# Mean nearest-neighbour distance, surface energy, ionisation energy and band gap of films with (100) faces that contain sulfur

Below are the mean nearest-neighbour distance, surface energy, ionisation energy and band gap of 10 films with (100) faces that contain sulfur. Each value was computed with PBE in the unnamed code.

| crystal | crystal structure | film | mean nearest-neighbour distance (Å) | surface energy (J/m²) | ionisation energy (eV) | band gap (eV) |
|---|---|---|---|---|---|---|
| CuAsS(100) | Pnma | 11.4 Å | 2.2666 | 0.33 | 4.4 | 0.22 |
| Pb7SeS6(100) | C2/m | 8.6 Å | 2.7463 | 0.36 | 4.7 | 0.75 |
| TiS2(100) | Pca2_1 | 12.2 Å | 2.3373 | 0.65 | 4.7 | 0.71 |
| CuAgAs2S2(100) | Pmn2_1 | 5.8 Å | 2.2652 | 0.26 | 5.0 | 1.08 |
| Ag2S(100) | Cmcm | 6.9 Å | 2.4104 | 0.26 | 5.3 | 1.41 |
| GaCuS2(100) | Pmn2_1 | 5.7 Å | 2.2407 | 0.31 | 5.3 | 0.99 |
| Mg5TeSe3S(100) | Imm2 | 6.4 Å | 2.5320 | 0.44 | 5.4 | 2.00 |
| ZnCd2Se2S(100) | I-4m2 | 6.3 Å | 2.4972 | 0.33 | 5.7 | 1.56 |
| BaLi2GeS4(100) | I-42m | 16.7 Å | 2.4153 | 0.41 | 6.1 | 2.09 |
| ZrSO(100) | P4/nmm | 3.6 Å | 2.2632 | 0.30 | 6.4 | 2.05 |

No crystal in the table exceeds the band gap of BaLi2GeS4(100), which is 2.09 eV, and none falls below that of CuAsS(100), which is 0.22 eV. In most of the table, where the ionisation energy is higher, the band gap is larger as well.

GaCuS2(100) and CuAgAs2S2(100) run against this tendency. Although the ionisation energy of GaCuS2(100) is higher, 5.3 eV as against 5.0 eV, its band gap (0.99 eV) is smaller than that of CuAgAs2S2(100) (1.08 eV). Of the crystals in the table, 3 contain copper. Their mean band gap is 0.76 eV, against 1.51 eV for the remaining crystals.